Values of work function and density of states near the Fermi level for 16 films that contain silicon are given below. They were calculated with GPAW 26.7.0 at the PW91 level. Relaxation of the structures was done earlier with PBEsol, not with the method used here.

```
crystal              crystal structure                     film  work function (eV)  DOS within 0.2 eV of the Fermi level (states/eV per atom)
Sr5Si5Ge3Sn2(11-20)                  –  11 Å, Sn at the surface                 3.4                                                      0.450
MoSiGe(110)                       I4mm                   11.5 Å                 4.2                                                      0.536
Sr5Zn2Si5Ge3(11-20)                  –  11 Å, Zn at the surface                 3.3                                                      0.436
NiPtSiGe(010)                   Pmc2_1                   11.8 Å                 4.7                                                      0.487
WMoSi4(101)                     P4/mmm                   11.9 Å                 5.0                                                      0.434
Pt2Si3(0001)                  P6_3/mmc                   12.0 Å                 4.3                                                      0.302
MnFePdSi(110)                    F-43m                    4.1 Å                 4.5                                                      0.822
WMoSi3Ge(110)                     P4mm                    9.1 Å                 4.3                                                      0.500
TaVSi4(0001)                         –   8 Å, Ta at the surface                 3.9                                                      0.712
PtSi(001)                         Pnma                    5.9 Å                 4.7                                                      0.521
ScIrSi3(100)                      I4mm                    8.1 Å                 4.4                                                      0.406
BaSi2(11-20)                    P6/mmm                   10.3 Å                 3.1                                                      0.316
TiSi2(001)                        Fddd                    8.5 Å                 3.7                                                      0.738
ZrTiSi2(010)                    P2_1/m                    7.4 Å                 3.7                                                      0.601
Sr5Si5Ge3Pb2(11-20)                  –  11 Å, Pb at the surface                 3.3                                                      0.441
MgScPtSi(10-10)                 P6_3mc                    7.5 Å                 3.3                                                      0.439
```

MnFePdSi(110) and Pt2Si3(0001) mark the two ends of the density of states near the Fermi level range. The value is 0.822 states/eV per atom for MnFePdSi(110) and 0.302 states/eV per atom for Pt2Si3(0001). No clear link between the density of states near the Fermi level and the work function is seen here.